Crystals that contain lithium and their calculated effective electron mass and mean nearest-neighbour distance

For 17 crystals that contain lithium, we calculated the effective electron mass and mean nearest-neighbour distance with PBEsol, using VASP 6.6.1. The results are collected in the table below.

```
crystal         structure  electron mass (mₑ)  mean nearest-neighbour distance (Å)
Li3NbS4             P-43m               1.835                                 2.36
LiNbAg2S4           P-42m               1.250                                 2.38
Li2CS3               C2/c               0.850                                 1.93
Li2TaNbS6              R3               0.841                                 2.38
LiCo2CuO4            C2/m               0.657                                 1.83
Li16Ta2As8O           R-3               0.502                                 2.39
RbKLiInCl6          F-43m               0.487                                 2.72
Li4Al3GaO8             P1               0.458                                 1.83
Li2HCl               R-3m               0.455                                 2.29
Li2LaBiS4            C2/m               0.420                                 2.68
K3Li5S4             P-43m               0.372                                 2.72
Li2Se        antifluorite               0.368                                 2.58
LiPt2S3              R-3m               0.352                                 2.42
Li3GaIn2O6           C2/m               0.346                                 2.08
LiInO2           I4_1/amd               0.288                                 2.17
Li2NbSbO6          P4/mmm               0.269                                 2.11
NaLi2CuS2           P-6m2               0.130                                 2.55
```

Sorting the crystals by mean nearest-neighbour distance does not bring any clear order into their effective electron masses.